Here you find 7 crystals that contain thallium. For each of them, the effective hole mass and maximum zone-centre phonon frequency without LO shift were calculated with PBEsol in VASP, and the table shows the results.

\begin{tabular}{lrrr}
\hline
crystal & structure & hole mass (mₑ) & max. phonon at Γ, no LO shift (cm⁻¹) \\
\hline
Tl3SbO3 & R3m & 0.838 & 572.5 \\
Cs2Tl2BrCl5 & I4mm & 0.544 & 216.6 \\
ZnGaTlO4 & R3m & 0.582 & 598.2 \\
Tl2IBr & P4/mmm & 0.293 & 66.8 \\
TlPbI3 & cubic perovskite & 0.098 & 101.3 \\
NaTlO & P6\_3mc & 1.532 & 420.7 \\
TlPbBrCl2 & Pmma & 0.384 & 207.6 \\
\hline
\end{tabular}

The effective hole mass ranges from 0.098 mₑ for TlPbI3 to 1.532 mₑ for NaTlO. The effective hole mass and the maximum zone-centre phonon frequency without LO shift tend to move together in this table, although not every pair of crystals follows the pattern. Not every pair fits. Take NaTlO (effective hole mass 1.532 mₑ, maximum zone-centre phonon frequency without LO shift 420.7 cm⁻¹) and ZnGaTlO4 (effective hole mass 0.582 mₑ, maximum zone-centre phonon frequency without LO shift 598.2 cm⁻¹): NaTlO has the larger effective hole mass, yet its maximum zone-centre phonon frequency without LO shift is lower. Averaged over the 3 crystals that contain oxygen, the effective hole mass comes to 0.984 mₑ. The other crystals average 0.330 mₑ.